# Films that contain gallium and their ionisation energy and minimum direct gap

We worked through 12 films that contain gallium in GPAW, computing the ionisation energy and minimum direct gap of each with HSE06@PBE, and the results went into the table below. All the crystal structures had been relaxed beforehand with PBE, and those were the structures the calculations used.

| crystal | crystal structure | film | ionisation energy (eV) | minimum direct gap (eV) |
|---|---|---|---|---|
| LiGaS2(11-20) | R3m | 9.0 Å | 6.63 | 2.9 |
| GaInP2(11-20) | P3m1 | 4.0 Å | 6.14 | 2.7 |
| GaInN2(110) | I-42d | 6.8 Å | 6.21 | 1.8 |
| GaAlSb2(010) | Cm | 6.6 Å | 5.04 | 0.9 |
| GaInO3(0001) | R-3 | 19.1 Å | 7.43 | 3.1 |
| GaAl3N4(11-20) | P3m1 | 7.9 Å | 6.54 | 3.6 |
| Ga2CS(11-20) | R3m | 8.8 Å | 5.50 | 1.5 |
| Al4Ga6Sb5As5(11-20) | – | 9 Å, As at the surface | 5.11 | 1.2 |
| GaAlN2(11-20) | P3m1 | 4.8 Å | 6.31 | 2.7 |
| AlGaO3(100) | C2/m | 5.2 Å | 8.05 | 4.0 |
| Ga2O3(100) | C2/m | 18.2 Å | 8.38 | 3.7 |
| AlGaSbAs(11-20) | R3m | 8.4 Å | 5.18 | 1.6 |

AlGaO3(100) stood out with the largest minimum direct gap of the set, 4.0 eV, and GaAlSb2(010) with the smallest minimum direct gap, 0.9 eV. There was a rough trend: a higher ionisation energy tended to come with a larger minimum direct gap. One exception was LiGaS2(11-20) against GaAl3N4(11-20). LiGaS2(11-20) had the higher ionisation energy (6.63 eV against 6.54 eV), yet its minimum direct gap was smaller, 2.9 eV against 3.6 eV. Averaged over the 3 crystals that contain antimony, the minimum direct gap came to 1.2 eV, and over the rest to 2.9 eV.